The values below were calculated, not measured. They cover band gap, formation energy and effective electron mass for 13 crystals that contain selenium and were obtained with PBEsol in VASP. Mean atomic masses were taken from the formulas and were not a result of the calculations.

```json
[
  {"crystal": "SrSe (rock salt)", "band gap (eV)": 2.024, "formation energy (eV/atom)": -2.0711, "mean atomic mass (u)": 83, "electron mass (mₑ)": 0.37},
  {"crystal": "Cs2Y2Hg2SeS5 (Amm2)", "band gap (eV)": 1.786, "formation energy (eV/atom)": -1.3257, "mean atomic mass (u)": 90, "electron mass (mₑ)": 0.28},
  {"crystal": "Mg5HgSe2S4 (P3m1)", "band gap (eV)": 1.206, "formation energy (eV/atom)": -1.1447, "mean atomic mass (u)": 51, "electron mass (mₑ)": 0.20},
  {"crystal": "MgAl2Se2S2 (I4_1md)", "band gap (eV)": 1.726, "formation energy (eV/atom)": -1.0801, "mean atomic mass (u)": 43, "electron mass (mₑ)": 0.37},
  {"crystal": "Mg5HgTe2Se3S (Cm)", "band gap (eV)": 1.331, "formation energy (eV/atom)": -0.9345, "mean atomic mass (u)": 71, "electron mass (mₑ)": 0.16},
  {"crystal": "Mg2Cd3SeS4 (Imm2)", "band gap (eV)": 0.332, "formation energy (eV/atom)": -0.8685, "mean atomic mass (u)": 59, "electron mass (mₑ)": 0.29},
  {"crystal": "Al2CdSe4 (spinel)", "band gap (eV)": 1.402, "formation energy (eV/atom)": -0.7728, "mean atomic mass (u)": 69, "electron mass (mₑ)": 0.09},
  {"crystal": "MgZnCd2Se4 (Cm)", "band gap (eV)": 0.987, "formation energy (eV/atom)": -0.7332, "mean atomic mass (u)": 79, "electron mass (mₑ)": 0.10},
  {"crystal": "Mg6Zn2Te7Se (Imm2)", "band gap (eV)": 0.500, "formation energy (eV/atom)": -0.6835, "mean atomic mass (u)": 78, "electron mass (mₑ)": 0.27},
  {"crystal": "ZnCd5SeS5 (Cm)", "band gap (eV)": 0.988, "formation energy (eV/atom)": -0.6276, "mean atomic mass (u)": 72, "electron mass (mₑ)": 0.11},
  {"crystal": "AlInTl2Se4 (I-42m)", "band gap (eV)": 0.448, "formation energy (eV/atom)": -0.5974, "mean atomic mass (u)": 108, "electron mass (mₑ)": 0.33},
  {"crystal": "Cd12TeSe2S9 (P31m)", "band gap (eV)": 0.433, "formation energy (eV/atom)": -0.5745, "mean atomic mass (u)": 80, "electron mass (mₑ)": 0.09},
  {"crystal": "Cd6TeSe4S (Cm)", "band gap (eV)": 0.327, "formation energy (eV/atom)": -0.5283, "mean atomic mass (u)": 96, "electron mass (mₑ)": 0.06}
]
```

On the whole, a larger band gap went with a lower formation energy in this table. ZnCd5SeS5 and Mg2Cd3SeS4 did not fit the tendency. ZnCd5SeS5 had the larger band gap, 0.988 eV against 0.332 eV, and still the higher formation energy, -0.6276 eV/atom against -0.8685 eV/atom.